## Point defects in crystals that contain hafnium compared by density of states near the Fermi level, maximum shift of a host atom and outward shift of the neighbours

The table below lists the calculated density of states near the Fermi level, maximum shift of a host atom and outward shift of the neighbours of 7 point defects in crystals that contain hafnium. All values were obtained with PBEsol in GPAW 26.7.0.

| crystal | crystal structure | defect | DOS within 0.4 eV of the Fermi level (states/eV per atom) | max. shift of a host atom (Å) | mean outward shift of neighbours (Å) |
|---|---|---|---|---|---|
| Hf2Cu | I4/mmm | Cu-on-Hf antisite, −1% biaxial strain in the (001) plane, cell of 27 atoms | 0.701 | 0.1 | −0.051 |
| YHfFe4 | F-43m | Fe vacancy, cell of 23 atoms | 0.992 | 0.1 | 0.045 |
| ZrHf | WC type | Zr vacancy, cell of 35 atoms | 0.985 | 0.0 | −0.025 |
| HfGe2 | Cmcm | Hf vacancy, cell of 29 atoms | 0.270 | 0.2 | −0.105 |
| HfAgGe | I4/mmm | Ag-on-Ge antisite, cell of 30 atoms | 0.363 | 0.1 | 0.052 |
| HfSi | Pnma | Si-on-Hf antisite, cell of 32 atoms | 0.350 | 0.1 | −0.039 |
| ZrHfAs4 | Pmn2_1 | Zr vacancy, cell of 23 atoms | 0.319 | 0.2 | −0.033 |

The density of states near the Fermi level ranges from 0.270 states/eV per atom for the Hf vacancy in HfGe2 to 0.992 states/eV per atom for the Fe vacancy in YHfFe4. Crystals with a higher density of states near the Fermi level tend, on the whole, to have a smaller maximum shift of a host atom. The tendency does not hold everywhere. For the Fe vacancy in YHfFe4, the density of states near the Fermi level is 0.992 states/eV per atom, above the 0.985 states/eV per atom of the Zr vacancy in ZrHf, but the maximum shift of a host atom of the Fe vacancy in YHfFe4, 0.1 Å, is larger than that of the Zr vacancy in ZrHf, 0.0 Å. Although their densities of states near the Fermi level are almost equal (0.992 states/eV per atom for the Fe vacancy in YHfFe4, 0.985 states/eV per atom for the Zr vacancy in ZrHf), the two differ markedly in maximum shift of a host atom, at 0.1 Å and 0.0 Å.